**Computed minimum optical phonon frequency and refractive index for a set of crystals of space group Cm that contain oxygen**

For 11 crystals of space group Cm that contain oxygen, the minimum optical phonon frequency and refractive index were determined by calculation. The method was PBEsol and the code was the unnamed code.

| crystal | min. optical phonon at Γ (cm⁻¹) | long-wavelength refractive index |
|---|---|---|
| ZrHfSi2O8 | 114 | 1.96 |
| BaSrTi2O6 | 95 | 2.47 |
| ZrHfTi2O8 | 94 | 2.21 |
| Sc2NbSbO8 | 74 | 2.09 |
| ScInO3 | 65 | 2.18 |
| ScGaO3 | 63 | 2.14 |
| La2SiGeO7 | 58 | 1.88 |
| YScO3 | 57 | 2.11 |
| HfTiO4 | 48 | 2.21 |
| Sc2GeSnO7 | 40 | 1.99 |
| ScAlO3 | 23 | 2.02 |

Across the table, the minimum optical phonon frequency spans from 23 cm⁻¹ in ScAlO3 up to 114 cm⁻¹ in ZrHfSi2O8. No clear relationship between the minimum optical phonon frequency and the refractive index emerges from this table.